Here are 8 tin-doped crystals. For each I give the change in volume per atom and density of states near the Fermi level as I calculated them at the r2SCAN level with the unnamed plane-wave code.

```
crystal,crystal structure,defect,change in volume (%),DOS within 0.4 eV of the Fermi level (states/eV per atom)
Zr2Ti3N5,R-3m,"Sn-doped, cell of 40 atoms",1.7,0.400
V3Ge,Pm-3n,"Sn-doped, cell of 32 atoms",1.7,1.157
Al2Pt,antifluorite,"Sn-doped, cell of 48 atoms",1.6,0.349
TiPt3,Cu3Au type,"Sn-doped, cell of 32 atoms",1.2,0.890
TiAl10Mo,R-3,"Sn-doped, cell of 48 atoms",1.1,0.355
Zr3AlIn2,P4/mmm,"Sn-doped, cell of 24 atoms",1.1,0.600
MgB2,P6/mmm,"Sn-doped, cell of 72 atoms",0.6,0.208
Ti3In,P6_3/mmc,"Sn-doped, cell of 24 atoms",-0.2,1.058
```

As far as I can tell, knowing the density of states near the Fermi level of a crystal in this set tells you little about its change in volume per atom.